# Computed outward shift of the neighbours and gap between filled and empty levels of point defects in crystals that contain chlorine

This entry collects outward shift of the neighbours and gap between filled and empty levels of 16 point defects in crystals that contain chlorine, each obtained with PBEsol in VASP.

```
crystal,crystal structure,defect,mean outward shift of neighbours (Å),gap between filled and empty levels (eV)
MgAg6Cl8,Fm-3m,"Cl vacancy (6-fold site), cell of 29 atoms",-0.692,0.00
Sr2SbCl,P3m1,"Sb vacancy, cell of 35 atoms",-0.056,0.17
Cs2BrCl,P4/mmm,"Br vacancy, cell of 31 atoms",-0.010,0.32
Na3BrCl2,I4/mmm,"Na vacancy (next to 4 Br and 2 Cl), cell of 29 atoms",-0.008,0.00
KNa4Cl5,Immm,"Cl vacancy (site 3 of 3), cell of 29 atoms",-0.007,0.18
Cs2ScAgCl6,Fm-3m,"Cs vacancy, cell of 29 atoms",0.068,0.00
YH2Cl,P6/mmm,"Cl vacancy, cell of 31 atoms",0.081,0.00
Rb2PbCl6,Fm-3m,"Rb vacancy, cell of 35 atoms",0.086,0.00
Mg4AsBr3Cl2,P-62m,"Br-on-Cl antisite, cell of 30 atoms",0.105,1.98
Ba2BiSbCl2O4,Amm2,"Ba vacancy (site 1 of 2), cell of 29 atoms",0.136,1.51
Ba2TlPCl2,P-6m2,"Cl-on-P antisite, cell of 24 atoms",0.153,0.05
CsCdCl3,cubic perovskite,"Cd vacancy, cell of 39 atoms",0.159,0.00
CsKCl2,Cmcm,"Cs-on-K antisite, cell of 32 atoms",0.167,4.55
K2PdCl4,P4/mmm,"Pd vacancy, cell of 27 atoms",0.175,0.00
Sc2BiClO4,P4/mmm,"Bi vacancy, cell of 31 atoms",0.211,0.00
KFeCl4,P2_1/c,"Cl vacancy (site 2 of 4), cell of 23 atoms",1.512,0.00
```

Among these crystals, the largest outward shift of the neighbours belongs to the Cl vacancy in KFeCl4 and the smallest outward shift of the neighbours to the Cl vacancy in MgAg6Cl8. No clear link between outward shift of the neighbours and gap between filled and empty levels appears among these crystals. For the 4 crystals that contain potassium, the mean outward shift of the neighbours comes to 0.462 Å, while the other crystals give 0.019 Å.